# Band gaps for a set of crystals of space group P2_1/c

For 10 crystals of space group P2_1/c, the band gaps were calculated with r2SCAN in GPAW, and the results are collected in the table. Unlike the other columns, the mean atomic mass is not calculated but taken from the formula of each crystal.

| crystal | band gap (eV) | mean atomic mass (u) |
|---|---|---|
| RuP4 | 0.94 | 45 |
| GeSnO4 | 1.83 | 43 |
| Ca3WO6 | 3.61 | 40 |
| RuAs4 | 0.28 | 80 |
| Pt5Te4 | 0.00 | 165 |
| RuSb4 | 0.00 | 118 |
| LaLuAl2O6 | 3.85 | 46 |
| Ti2SiGe | 0.00 | 49 |
| HgP4 | 0.84 | 65 |
| Rb2SnI6 | 0.96 | 117 |

Along RuP4 0.94 eV, RuAs4 0.28 eV, RuSb4 0.00 eV, one element changes down a single group, and each step brings a smaller value of the band gap. The band gap and the mean atomic mass broadly move in opposite directions: where the band gap is larger, the mean atomic mass is mostly lower. One counterexample is Rb2SnI6, whose band gap of 0.96 eV is larger than that of Ti2SiGe (0.00 eV), although its mean atomic mass, 117 u, is higher than the 49 u of Ti2SiGe. On average, the band gap is 3.10 eV for the 3 crystals that contain oxygen and 0.43 eV for the rest.